This table covers 13 point defects in crystals that contain silicon. The change in volume per atom, gap between filled and empty levels and substitution energy shown for each were calculated with r2SCAN, with the unnamed code as the code.

```
crystal      crystal structure                      defect  change in volume (%)  gap between filled and empty levels (eV)  substitution energy (eV)
Th2SiGeO8                I-4m2   B-doped, cell of 48 atoms                 -1.99                                     0.320                       0.9
SiGe6                     R-3m  Sb-doped, cell of 42 atoms                  1.86                                     0.000                       1.1
SrSi2                   P4_132  As-doped, cell of 24 atoms                  1.05                                     0.000                      -0.2
WSi2                    P6_222  Ga-doped, cell of 27 atoms                  0.70                                     0.000                       0.1
MgSiP2                   I-42d  Ge-doped, cell of 40 atoms                  0.94                                     0.704                       2.0
SiO2                  P4_12_12  Pb-doped, cell of 24 atoms                  5.61                                     3.067                       7.7
ZnCu2SiSe4                 I-4  Au-doped, cell of 32 atoms                  0.81                                     0.000                       1.9
Si3N4                     P31c  Pd-doped, cell of 28 atoms                  2.78                                     0.439                       8.3
CdCuAgSiTe4                I-4  Au-doped, cell of 40 atoms                 -0.94                                     0.000                       1.1
SiGeO4                    Cmmm   N-doped, cell of 24 atoms                  1.02                                     1.521                       4.5
ZrSiO4                  I4_1/a   S-doped, cell of 24 atoms                  5.12                                     3.335                       5.6
SiC                       P3m1  Ni-doped, cell of 70 atoms                  0.23                                     0.000                       4.4
ZnCu2SiTe4               I-42m  Hg-doped, cell of 32 atoms                  1.37                                     0.358                       0.7
```

There is a tendency for a higher substitution energy to come with a larger gap between filled and empty levels, with some exceptions. The trend does not hold for Ni-doped SiC and Hg-doped ZnCu2SiTe4. The substitution energy is 4.4 eV for Ni-doped SiC and 0.7 eV for Hg-doped ZnCu2SiTe4, while the gap between filled and empty levels is 0.000 eV for Ni-doped SiC, which is smaller than the 0.358 eV of Hg-doped ZnCu2SiTe4.